### Calculated density and mean nearest-neighbour distance for crystals that contain tellurium

The density and mean nearest-neighbour distance given here for 12 crystals that contain tellurium were obtained by calculation, using r2SCAN+SOC as implemented in the unnamed code. Please keep in mind that the mean atomic mass follows from the formula alone and did not come out of the calculations.

| crystal | structure | mean atomic mass (u) | density (g/cm³) | mean nearest-neighbour distance (Å) |
|---|---|---|---|---|
| CaTe | NiAs type | 83.84 | 4.244 | 3.20 |
| In2TeS2 | Cc | 84.27 | 4.622 | 2.51 |
| Mg2GaAgTe4 | I-42m | 92.08 | 4.737 | 2.70 |
| ZnTe | zinc blende | 96.49 | 5.605 | 2.65 |
| MgCdTe2 | P-3m1 | 97.98 | 5.928 | 3.01 |
| FeTe2 | Pnnm | 103.68 | 8.113 | 2.55 |
| Nb3Te4 | P6_3/m | 112.73 | 7.069 | 2.81 |
| CdHgTeS | P4/mmm | 118.16 | 7.996 | 2.87 |
| ScGeBiTe4 | I-4m2 | 119.57 | 6.220 | 2.94 |
| HgZnTe2 | R3m | 130.29 | 6.813 | 2.70 |
| HgTe | zinc blende | 164.09 | 7.755 | 2.84 |
| PbTe | rock salt | 167.40 | 8.001 | 3.26 |

FeTe2 has the highest density in this set, 8.113 g/cm³, while CaTe has the lowest, 4.244 g/cm³. The density and the mean atomic mass tend to go together in this table: a higher density usually comes with a higher mean atomic mass. Compare FeTe2 with HgZnTe2. Although FeTe2 has the higher density (8.113 g/cm³, against 6.813 g/cm³ for HgZnTe2), its mean atomic mass of 103.68 u is lower than the 130.29 u of HgZnTe2. HgZnTe2 is less dense than FeTe2 even though its atoms are heavier. The reason is that they take up more room, with a volume per atom of 31.8 Å³ against 21.2 Å³. CdHgTeS and PbTe have nearly the same density (7.996 g/cm³ and 8.001 g/cm³), but clearly different values of the mean atomic mass: 118.16 u and 167.40 u.